Results for crystals that contain lithium: band gaps

Below are the band gaps of 11 crystals that contain lithium. They were calculated, not measured. The method was HSE06@PBE, and the program was GPAW 26.7.0. The crystal structures had been relaxed with PBE before these calculations. The column of mean atomic mass was not calculated. It is derived from each formula.

```
crystal	mean atomic mass (u)	band gap (eV)
Li3Bi (Fm-3m)	57.45	0.8
LiBeBi (P4/nmm)	74.98	0.8
LiAuS2 (P1)	67.01	0.9
LiGaSe2 (Ama2)	58.65	1.2
Ba2NaLiPd2H6 (P-3m1)	43.62	2.3
LiNbO2 (P6_3/mmc)	32.96	2.4
Cs5LiS6 (Amm2)	71.99	2.5
Li2Te (antifluorite)	47.16	3.2
LiSn2BiO6 (P4/mmm)	54.93	3.2
Li2Se (antifluorite)	30.95	3.8
LiAlO2 (P6_3/mmc)	16.48	5.4
```

The table shows a tendency. A higher mean atomic mass usually comes with a smaller band gap. Cs5LiS6 and Li3Bi go against this tendency. Cs5LiS6 has the higher mean atomic mass, 71.99 u against 57.45 u. Yet its band gap is larger, 2.5 eV against 0.8 eV. A further counterexample is LiSn2BiO6 compared with LiNbO2. The mean atomic mass of LiSn2BiO6 is 54.93 u. The mean atomic mass of LiNbO2 is 32.96 u. Even so, the band gap of LiSn2BiO6 is larger: 3.2 eV for LiSn2BiO6 against 2.4 eV for LiNbO2. The mean band gap is 3.7 eV for the 3 crystals that contain oxygen. For the rest it is 1.9 eV.